**Results for point defects in crystals that contain scandium: density of states near the Fermi level and change in volume per atom**

Below are 8 point defects in crystals that contain scandium. Their density of states near the Fermi level and change in volume per atom come from calculations with r2SCAN, run in the unnamed code.

```
crystal   crystal structure                                           defect  DOS within 0.4 eV of the Fermi level (states/eV per atom)  change in volume (%)
Sc                      fcc                       Ta-doped, cell of 27 atoms                                                        1.6                 -1.78
La3Sc                  Imm2                                         11.1% Hf                                                        1.5                 -0.73
ScCu              CsCl type                        W-doped, cell of 32 atoms                                                        0.7                 -1.33
ScTe              NiAs type  12.5% S, +1% biaxial strain in the (0001) plane                                                        0.7                 -2.64
ScInCu             P6_3/mmc                       Nb-doped, cell of 36 atoms                                                        0.6                 -1.11
ScInPdPt              F-43m                       Tl-doped, cell of 32 atoms                                                        0.5                  0.39
ScIrAs                P-62m                                          16.7% S                                                        0.4                  0.17
ThSc3As4              Pm-3m                                         6.25% Sn                                                        0.3                  1.23
```

The highest density of states near the Fermi level in this set belongs to Ta-doped Sc, and the lowest density of states near the Fermi level belongs to ThSc3As4 with 6.25% Sn. Their values are 1.6 states/eV per atom and 0.3 states/eV per atom. Compare the columns for density of states near the Fermi level and change in volume per atom. Where the density of states near the Fermi level is higher, the change in volume per atom is mostly smaller. La3Sc with 11.1% Hf and W-doped ScCu go against this tendency. La3Sc with 11.1% Hf has the higher density of states near the Fermi level of the two (1.5 states/eV per atom and 0.7 states/eV per atom), but its change in volume per atom of -0.73 % is larger than that of W-doped ScCu, which is -1.33 %.